### Crystals of space group P3m1 that contain arsenic, with calculated mean nearest-neighbour distance and band gap

Each row of the table is one of 7 crystals of space group P3m1 that contain arsenic, and the columns give its mean nearest-neighbour distance and band gap. The numbers were calculated in VASP 6.6.1 with MS2.

```
crystal     mean nearest-neighbour distance (Å)  band gap (eV)
GaBSbAs                                   2.249            0.0
Al2BSb2As                                 2.366            0.4
AlGaSbAs                                  2.503            0.7
Al2GaSb2As                                2.550            0.8
Al2InSb2As                                2.630            0.2
Ca2AsCl                                   2.840            2.0
Ca2AsBr                                   2.910            2.2
```

- As a rule, the band gap is larger where the mean nearest-neighbour distance is larger. This is a tendency, not a strict law.
- Al2InSb2As and AlGaSbAs go against this tendency. Al2InSb2As has the larger mean nearest-neighbour distance of the two (2.630 Å against 2.503 Å), yet its band gap (0.2 eV) is smaller than that of AlGaSbAs (0.7 eV).
- Of the crystals listed, Ca2AsBr has the largest mean nearest-neighbour distance (2.910 Å) and GaBSbAs the smallest (2.249 Å).